### Computed effective electron mass and elastic constant C13 of crystals that contain oxygen

We calculate the effective electron mass and elastic constant C13 of 10 crystals that contain oxygen with PBE+D3(BJ), using Quantum ESPRESSO, and collect the results below.

```
crystal  structure  electron mass (mₑ)  C13 (GPa)
TlSbO2        P4mm                0.30       18.0
Li2MgO2      P-3m1                0.54       54.1
LiInO2      P4/nmm                0.44       83.1
SnO2     CdI2 type                0.28       14.0
LiPO3          R3m                0.72      -10.5
BiIO        P4/nmm                0.27       16.9
Ge2CO2       I-4m2                0.28       30.8
BiClO       P4/nmm                0.38       37.4
BiBrO       P4/nmm                0.40       22.9
AlGaO3         R3m                0.31       79.6
```

At 83.1 GPa, the elastic constant C13 of LiInO2 is the highest in the set. LiPO3 has the lowest, -10.5 GPa. The table shows no clear relation between the elastic constant C13 and the effective electron mass. The elastic constant C13 decreases step by step along BiClO 37.4 GPa, BiBrO 22.9 GPa, BiIO 16.9 GPa, where only one element moves down its group.